Crystals of space group I4/mcm: calculated density, lattice parameter c and density of states near the Fermi level

The values in this table were calculated, not taken from elsewhere: density, lattice parameter c and density of states near the Fermi level for 6 crystals of space group I4/mcm, from LDA runs in SIESTA. The mean atomic mass was not a result of the calculations but followed from the formula.

```
crystal  density (g/cm³)   c (Å)  mean atomic mass (u)  DOS within 0.2 eV of the Fermi level (states/eV per atom)
Zr2Fe               7.56  5.5609                 79.43                                                        1.0
Al2Cu               4.61  4.7793                 39.17                                                        0.3
Zr2Ni               7.75  5.0884                 80.38                                                        1.0
Ti2Fe               5.99  5.2001                 50.53                                                        1.1
Ta2Ni              15.75  4.7644                140.20                                                        1.0
PdPb2              12.75  5.7791                173.61                                                        0.5
```

Ti2Fe had the highest density of states near the Fermi level in the table (1.1 states/eV per atom), and Al2Cu had the lowest density of states near the Fermi level (0.3 states/eV per atom). I could not see any clear link between the density of states near the Fermi level and the density in these results.